# A table of maximum zone-centre phonon frequency without LO shift, volume per atom and elastic constant C11 for crystals of space group R3m

We calculated the maximum zone-centre phonon frequency without LO shift, volume per atom and elastic constant C11 for 17 crystals of space group R3m and collected the results in the table below. The method was PET-OMat-S+D3(BJ), and the program was UPET. The mean atomic mass in the table was not a result of the calculations. It followed directly from the chemical formula.

| crystal | max. phonon at Γ, no LO shift (cm⁻¹) | volume per atom (Å³) | C11 (GPa) | mean atomic mass (u) |
|---|---|---|---|---|
| HgPbTe2 | 136 | 37.242 | 35.3 | 165.75 |
| SnPbAs2 | 238 | 33.816 | 56.0 | 118.94 |
| LuTlPI | 262 | 30.219 | 70.8 | 134.31 |
| Bi2TeSeS | 203 | 29.009 | 72.5 | 131.32 |
| Mg2PI | 417 | 28.936 | 64.0 | 51.62 |
| In4As3P | 306 | 27.815 | 97.0 | 89.38 |
| Ga2TeSe | 284 | 26.986 | 78.4 | 86.50 |
| Mg2PBr | 414 | 26.431 | 68.1 | 39.87 |
| KLaBrN | 376 | 24.915 | 82.5 | 67.98 |
| MgZnSe2 | 300 | 24.260 | 86.7 | 61.91 |
| Mg2PCl | 398 | 24.164 | 81.3 | 28.76 |
| NiICl | 238 | 23.188 | 101.7 | 73.68 |
| Al4GaAs5 | 388 | 22.811 | 133.2 | 55.23 |
| Al4AsP3 | 464 | 20.851 | 152.4 | 34.47 |
| Zn2NCl | 581 | 16.579 | 133.6 | 45.05 |
| LiYNCl | 452 | 15.774 | 131.2 | 36.33 |
| ZnGeN2 | 752 | 11.652 | 276.2 | 41.51 |

As a rule, a higher elastic constant C11 went along with a smaller volume per atom in this table. The rule was a tendency, and it had exceptions. The trend breaks for In4As3P and Mg2PCl. Although the elastic constant C11 of In4As3P is higher (97.0 GPa, compared with 81.3 GPa for Mg2PCl), the volume per atom of In4As3P is larger (27.815 Å³, compared with 24.164 Å³). The elastic constant C11 decreased steadily along the series Mg2PCl 81.3 GPa, Mg2PBr 68.1 GPa, Mg2PI 64.0 GPa, where one element went down its group of the periodic table.